I computed the density and volume per atom of 10 crystals of space group P3m1 at the PET-OMat-S+D3(BJ) level with UPET 0.3.1, and the table below summarizes the values. I derived the mean atomic mass from the chemical formula, not from the calculations.

```
crystal      mean atomic mass (u)  density (g/cm³)  volume per atom (Å³)
Zn3Hg3Te5S                 122.33            6.757                  30.1
CdHgTeS                    118.16            6.531                  30.0
Cd6Te2Se3S                  99.89            5.526                  30.0
ZrSnSe4                     87.64            5.760                  25.3
WMoSeS3                     75.82            6.963                  18.1
Al2Ga6TeSe7                 72.04            4.760                  25.1
Zn3CdS4                     54.60            4.358                  20.8
GaB2As3                     52.68            5.338                  16.4
Al2InP3                     43.62            3.309                  21.9
SiGeN2                      32.18            4.123                  13.0
```

Looking at the densities and mean atomic masses together, a higher density is mostly accompanied by a higher mean atomic mass. For WMoSeS3 and CdHgTeS, the trend is reversed: WMoSeS3 has the higher density of the two (6.963 g/cm³ and 6.531 g/cm³), but the mean atomic mass of WMoSeS3 (75.82 u) is lower than that of CdHgTeS (118.16 u).

Even with heavier atoms, CdHgTeS is less dense than WMoSeS3. The reason is the volume per atom, which is 30.0 Å³ for CdHgTeS and 18.1 Å³ for WMoSeS3. Averaged over the 5 crystals that contain sulfur, the density is 6.027 g/cm³. For the remaining crystals, the mean is 4.658 g/cm³.